**Computed minimum direct gaps of crystals of two elements**

For 10 crystals of two elements, the minimum direct gaps were calculated with vdW-DF-cx using Quantum ESPRESSO, and the results are collected in the table. The crystal structures had been relaxed beforehand with rev-vdW-DF2. The mean atomic mass was derived from the formula of each crystal rather than calculated.

| crystal | minimum direct gap (eV) | mean atomic mass (u) |
|---|---|---|
| BN (Fmm2) | 4.48 | 12.4 |
| BN (P6_3/mmc) | 3.50 | 12.4 |
| BN (zinc blende) | 8.79 | 12.4 |
| MoO3 (Pnma) | 2.64 | 36.0 |
| WS2 (P6_3/mmc) | 1.80 | 82.7 |
| PbCl2 (P6_3mc) | 3.08 | 92.7 |
| PbO (P4/nmm) | 2.18 | 111.6 |
| MoTe2 (P6_3/mmc) | 1.03 | 117.0 |
| PbBr2 (P6_3mc) | 2.48 | 122.3 |
| PbI2 (P6_3mc) | 2.17 | 153.7 |

The largest minimum direct gap in the table was found for BN (zinc blende) (8.79 eV), the smallest minimum direct gap for MoTe2 (1.03 eV). A larger minimum direct gap tended to go with a lower mean atomic mass in this set. Against this tendency, PbBr2 had a larger minimum direct gap than WS2 (2.48 eV against 1.80 eV) but a mean atomic mass that was higher (122.3 u against 82.7 u).